**Calculated mean nearest-neighbour distances for crystals that contain carbon**

Calculated values of mean nearest-neighbour distances follow for 18 crystals that contain carbon. Method: LDA. Program: SIESTA. The mean atomic mass is not a calculated result. It follows from the formula.

| crystal | mean atomic mass (u) | mean nearest-neighbour distance (Å) |
|---|---|---|
| MgSiSeC (R3m) | 35.84 | 2.01 |
| TiC (zinc blende) | 29.94 | 2.02 |
| HfTa2MoC4 (R3m) | 85.55 | 2.20 |
| Ge3C (P-3m1) | 57.48 | 2.10 |
| Nb2CN (P-3m1) | 52.96 | 2.18 |
| Si2GeC2 (R3m) | 30.56 | 1.95 |
| SnC (zinc blende) | 65.36 | 2.18 |
| ZrC2 (I4_1/amd) | 38.42 | 2.17 |
| Hf2InC (R3m) | 120.95 | 2.44 |
| GeSn2C2 (R3m) | 66.81 | 2.15 |
| Zr2CN (Fmmm) | 52.12 | 2.29 |
| GeSn2C (P-4m2) | 80.52 | 2.35 |
| Si3Ge2C (P3m1) | 40.25 | 2.14 |
| Ti4TaC2N3 (R3m) | 43.85 | 2.11 |
| HfTiSi4C6 (P3m1) | 34.23 | 1.92 |
| Ge3Sn4C (P-43m) | 88.09 | 2.41 |
| HfNbAlC (P-3m1) | 77.60 | 2.36 |
| Zr2CN (C2/m) | 52.12 | 2.28 |

The mean nearest-neighbour distance ranges from 1.92 Å for HfTiSi4C6 to 2.44 Å for Hf2InC. Crystals with a higher mean atomic mass mostly have a larger mean nearest-neighbour distance as well. An exception: GeSn2C2 has a higher mean atomic mass than Zr2CN (Fmmm) (66.81 u, 52.12 u), but a smaller mean nearest-neighbour distance (2.15 Å, 2.29 Å). The same kind of exception occurs for Ge3C and ZrC2. Ge3C has the higher mean atomic mass, 57.48 u compared with 38.42 u. Its mean nearest-neighbour distance, however, is smaller, 2.10 Å compared with 2.17 Å.